Calculated values (PBE, VASP) of the outward shift of the neighbours and maximum shift of a host atom are listed for 11 point defects in crystals that contain barium.

```
crystal     crystal structure                                                                  defect  mean outward shift of neighbours (Å)  max. shift of a host atom (Å)
BaPbSO6                 F-43m                                             S vacancy, cell of 35 atoms                                  0.55                            0.5
Ba2ZnHgO4              P4/mmm     Hg vacancy, +2% biaxial strain in the (001) plane, cell of 31 atoms                                  0.45                            0.5
BaTiO3                    R3m  Ti vacancy, −1.6% biaxial strain in the (0001) plane, cell of 34 atoms                                  0.31                            0.3
BaHfCCl                   R3m                                             C vacancy, cell of 27 atoms                                  0.15                            0.1
CsBaSb4                    Pm                                     Cs-on-Ba antisite, cell of 36 atoms                                  0.12                            0.3
BaCd2P2                 P-3m1                                      Cd-on-P antisite, cell of 30 atoms                                  0.11                            0.1
Ba2SrTi3O9               Pmm2                                            Ba vacancy, cell of 29 atoms                                  0.03                            0.1
Ba2ZrSnO6              P4/mmm                              O vacancy (next to 2 Zr), cell of 29 atoms                                  0.03                            0.1
Ba3Hf2SnO9              P-3m1                       Hf-on-Ba antisite (site 1 of 2), cell of 30 atoms                                  0.00                            1.4
Ba2TaFeO6              P4/mmm                              O vacancy (next to 2 Ta), cell of 29 atoms                                  0.00                            2.6
BaSrH4                 P4/mmm                                     Sr-on-Ba antisite, cell of 24 atoms                                 −0.09                            0.1
```

The S vacancy in BaPbSO6 has the largest outward shift of the neighbours in the table, 0.55 Å, and the Sr-on-Ba antisite in BaSrH4 the smallest, −0.09 Å. No clear link between outward shift of the neighbours and maximum shift of a host atom is visible here.